The table below lists the maximum atomic spin moment and formation energy of 10 crystals of space group Cm that contain oxygen, which I calculated with PBE in GPAW.

```
crystal     max. spin moment of an atom (μB)  formation energy (eV/atom)
MgCuO2                                   0.6                     -1.4564
ZnCuSn2O6                                0.6                     -1.2731
Ti3VO8                                   0.9                     -2.8413
HfTi2VO8                                 0.9                     -2.9152
NiH4BrClO2                               1.5                     -0.8414
HfNbVO6                                  1.7                     -2.7271
NbVMoO6                                  1.8                     -2.2027
CoH4BrClO2                               2.5                     -0.8370
MnFeAs2O6                                3.8                     -1.1901
Ta2MnFeO8                                3.8                     -2.2075
```

I see no clear relation between maximum atomic spin moment and formation energy in this table.